### Results for crystals of two elements: shear modulus, minimum optical phonon frequency, bulk modulus and formation energy

With PET-OMat-S in UPET, the shear modulus, minimum optical phonon frequency, bulk modulus and formation energy were calculated for 10 crystals of two elements, and the table collects the results.

```
crystal,shear modulus (GPa),min. optical phonon at Γ (cm⁻¹),bulk modulus (GPa),formation energy (eV/atom)
Ge3C (P-4m2),49.0,111.1,91.6,0.5108
HfV (WC type),7.9,98.0,110.7,0.3764
Cu3Ir (I4/mmm),52.0,138.2,180.6,0.1429
FeAu7 (Fm-3m),13.9,36.9,135.9,0.0911
TaW3 (Ama2),101.7,98.7,257.3,0.0624
Co7Pd (Fmmm),85.3,113.6,177.4,0.0471
Si3Ge5 (P-43m),50.7,89.1,68.8,0.0220
TaZn2 (Cmmm),78.9,105.7,128.7,-0.0456
WN (WC type),136.8,324.6,373.6,-0.2091
Nb3Al8 (C2/m),86.9,124.9,125.7,-0.3613
```

On the whole, the formation energy falls as the shear modulus rises, though not in every case. The tendency does not hold for TaW3 and TaZn2: the shear modulus of TaW3 is higher (101.7 GPa against 78.9 GPa), but its formation energy, 0.0624 eV/atom, is higher than that of TaZn2, -0.0456 eV/atom. Co7Pd and Nb3Al8 have nearly the same shear modulus, 85.3 GPa and 86.9 GPa, but clearly different values of formation energy, 0.0471 eV/atom and -0.3613 eV/atom. At the extremes of formation energy stand Ge3C with 0.5108 eV/atom and Nb3Al8 with -0.3613 eV/atom.